### Calculated density and lattice parameter a for crystals of space group Fm-3m

The table below lists the density and lattice parameter a of 12 crystals of space group Fm-3m, all calculated with mBEEF in VASP 6.6.1.

```json
[
  {"crystal": "Mg2Sc6C", "density (g/cm³)": 2.8, "a (Å)": 9.26},
  {"crystal": "Mg2Sc6N", "density (g/cm³)": 2.9, "a (Å)": 9.14},
  {"crystal": "Mg2Sc6O", "density (g/cm³)": 2.9, "a (Å)": 9.13},
  {"crystal": "Sr2ZrPdO6", "density (g/cm³)": 6.0, "a (Å)": 8.06},
  {"crystal": "Ba2ZrPdO6", "density (g/cm³)": 6.8, "a (Å)": 8.20},
  {"crystal": "InAg7", "density (g/cm³)": 10.1, "a (Å)": 8.30},
  {"crystal": "Cu7W", "density (g/cm³)": 10.8, "a (Å)": 7.29},
  {"crystal": "InPd7", "density (g/cm³)": 11.7, "a (Å)": 7.87},
  {"crystal": "TiW3", "density (g/cm³)": 16.2, "a (Å)": 6.26},
  {"crystal": "W3Mo", "density (g/cm³)": 17.4, "a (Å)": 6.27},
  {"crystal": "Au7W", "density (g/cm³)": 19.4, "a (Å)": 8.11},
  {"crystal": "InPt7", "density (g/cm³)": 20.3, "a (Å)": 7.85}
]
```

The density is highest for InPt7 (20.3 g/cm³) and lowest for Mg2Sc6C (2.8 g/cm³). As a rough guide, the crystals whose lattice parameter a is larger are mostly the ones whose density is lower. An example that does not fit is Au7W, whose lattice parameter a of 8.11 Å is larger than the 7.29 Å of Cu7W, while its density, at 19.4 g/cm³, is higher than the 10.8 g/cm³ of Cu7W. With a lattice parameter a of 8.06 Å, Sr2ZrPdO6 is very close to Au7W at 8.11 Å. Even so, the density of Sr2ZrPdO6 is 6.0 g/cm³, clearly apart from the 19.4 g/cm³ of Au7W. Averaged over the 3 crystals that contain magnesium, the density is 2.9 g/cm³. For the remaining crystals the mean is 13.2 g/cm³.